### Band gap and effective hole mass of crystals of three elements

This table gives calculated values of band gap and effective hole mass for 10 crystals of three elements. The calculations were done with PBE in FLEUR. Bear in mind that the mean atomic mass needs no calculation of this kind, since it comes straight from the formula.

<table>
<tr><th>crystal</th><th>structure</th><th>mean atomic mass (u)</th><th>band gap (eV)</th><th>hole mass (mₑ)</th></tr>
<tr><td>Mg2ZrO4</td><td>spinel</td><td>29.12</td><td>4.5</td><td>1.734</td></tr>
<tr><td>ZnCr2O4</td><td>I4_1/amd</td><td>33.34</td><td>1.4</td><td>2.487</td></tr>
<tr><td>Mg5HgO6</td><td>C2/m</td><td>34.84</td><td>1.2</td><td>0.979</td></tr>
<tr><td>MgZn3O4</td><td>Pm</td><td>35.56</td><td>1.3</td><td>0.634</td></tr>
<tr><td>LiSbO2</td><td>R-3m</td><td>40.17</td><td>0.5</td><td>1.184</td></tr>
<tr><td>Y4GaN5</td><td>R-3m</td><td>49.54</td><td>0.6</td><td>0.507</td></tr>
<tr><td>BaMgS2</td><td>R-3m</td><td>56.44</td><td>2.1</td><td>0.483</td></tr>
<tr><td>Ga4As3P</td><td>Amm2</td><td>66.83</td><td>0.4</td><td>0.076</td></tr>
<tr><td>Sr2SeO</td><td>R-3m</td><td>67.55</td><td>2.0</td><td>0.535</td></tr>
<tr><td>ScTlS2</td><td>P6_3/mmc</td><td>78.36</td><td>1.0</td><td>0.342</td></tr>
</table>

The largest effective hole mass in this table is that of ZnCr2O4, 2.487 mₑ, while the smallest is that of Ga4As3P, 0.076 mₑ. As a rule, crystals with a higher mean atomic mass have a smaller effective hole mass, though there are exceptions. Compared with BaMgS2, Sr2SeO has the higher mean atomic mass (67.55 u against 56.44 u), yet its effective hole mass of 0.535 mₑ is larger than the 0.483 mₑ of BaMgS2.